## Log entry: estimated Vickers hardness, Poisson's ratio and density of crystals that contain arsenic

This entry collects estimated Vickers hardness, Poisson's ratio and density of 13 crystals that contain arsenic. We calculated everything with PET-OMat-S+D3(BJ), using UPET.

```
crystal             estimated Vickers hardness (GPa)  Poisson's ratio  density (g/cm³)
InAs (Pa-3)                                        4            0.300              6.1
In3AsP2 (Imm2)                                     4            0.294              5.0
Al2GaInSbAsP2 (Cm)                                 4            0.310              4.3
Al3B2SbAs4 (Cm)                                    5            0.307              4.3
Ga4InAs5 (I-4)                                     5            0.272              5.3
Al2InSbAs2 (Imm2)                                  4            0.297              4.6
Al3SbAs2 (C222)                                    5            0.277              3.9
Al5As2P3 (I-4m2)                                   7            0.275              3.0
AlGa4As5 (I-4)                                     6            0.255              4.9
Ga5SbAsP3 (P1)                                     7            0.244              4.8
Ga3AlAs4 (P-43m)                                   6            0.255              4.9
Al4GaAs5 (Imm2)                                    6            0.267              4.0
GaAs (Pa-3)                                        6            0.246              5.7
```

In most cases the crystal with the higher Poisson's ratio has the lower estimated Vickers hardness. Not every pair follows it. For Al3B2SbAs4 the Poisson's ratio is 0.307 and for In3AsP2 it is 0.294, but the estimated Vickers hardness of Al3B2SbAs4 (5 GPa) is higher than that of In3AsP2 (4 GPa). Al5As2P3 and AlGa4As5 are another exception: Al5As2P3 has the higher Poisson's ratio (0.275 against 0.255), yet its estimated Vickers hardness is higher than that of AlGa4As5 (7 GPa against 6 GPa). Al2GaInSbAsP2 comes out with the highest Poisson's ratio, 0.310. The lowest Poisson's ratio belongs to Ga5SbAsP3, at 0.244. Al3SbAs2 and Al5As2P3 have nearly the same Poisson's ratio (0.277 and 0.275) but clearly different estimated Vickers hardnesses: 5 GPa and 7 GPa.